The table below lists the transverse speed of sound and minimum optical phonon frequency of 9 crystals that contain tantalum. All values were calculated with PBEsol in VASP 6.6.1.

```
crystal,transverse speed of sound (km/s),min. optical phonon at Γ (cm⁻¹)
TaNbMo2 (Heusler),2.8,190.49
HfTi2TaN4 (Pmm2),3.9,145.90
TaNbW2 (Pmmm),2.3,143.42
LiTaO3 (R-3),2.3,115.41
TaNbMo2 (Cmmm),2.6,93.08
TaAlPt2 (P4/mmm),2.0,85.11
Zr2TaP3 (I4/mmm),3.4,65.56
HfTaSi2 (P4/mmm),2.5,61.58
RbLiTa2O6 (Fm-3m),4.1,-205.27
```

Ordering the crystals by minimum optical phonon frequency did not bring their transverse speed of sound into any evident pattern. Negative entries in the phonon frequency table represented imaginary frequencies. Their presence showed that the structure was unstable in this form.